Here we look at 9 films that contain gold. For each one, the table gives the mean nearest-neighbour distance and surface energy, calculated with PBEsol using GPAW 26.7.0.

| crystal | crystal structure | film | mean nearest-neighbour distance (Å) | surface energy (J/m²) |
|---|---|---|---|---|
| YAuSn(110) | half-Heusler | 9.4 Å | 2.82 | 1.4 |
| Li2Mg3Au(10-10) | P-3m1 | 4.0 Å | 2.79 | 0.8 |
| AuPt(110) | P4/mmm | 5.9 Å | 2.78 | 1.7 |
| YAuGe(11-20) | P6_3mc | 4.4 Å | 2.74 | 1.4 |
| InAgAu(110) | half-Heusler | 11.3 Å | 2.74 | 0.8 |
| AuPdSn2(11-20) | P-3m1 | 8.3 Å | 2.70 | 1.0 |
| Li3Au(110) | Fm-3m | 13.2 Å | 2.67 | 0.7 |
| CuAuSn2(010) | Pnnm | 3.6 Å | 2.63 | 0.7 |
| Li2AlAuAs2(11-20) | R3m | 6.4 Å | 2.50 | 0.5 |

There is a tendency here: a larger mean nearest-neighbour distance usually goes along with a higher surface energy. Li2Mg3Au(10-10) and YAuGe(11-20) go against this. With 2.79 Å, Li2Mg3Au(10-10) has the larger mean nearest-neighbour distance (for YAuGe(11-20) it is 2.74 Å), but the surface energy of Li2Mg3Au(10-10), 0.8 J/m², is lower than that of YAuGe(11-20), 1.4 J/m². Of all the crystals in the table, YAuSn(110) has the largest mean nearest-neighbour distance, 2.82 Å, and Li2AlAuAs2(11-20) has the smallest, 2.50 Å. Li2Mg3Au(10-10) and AuPt(110) have nearly the same mean nearest-neighbour distance (2.79 Å and 2.78 Å), but clearly different values of the surface energy: 0.8 J/m² and 1.7 J/m².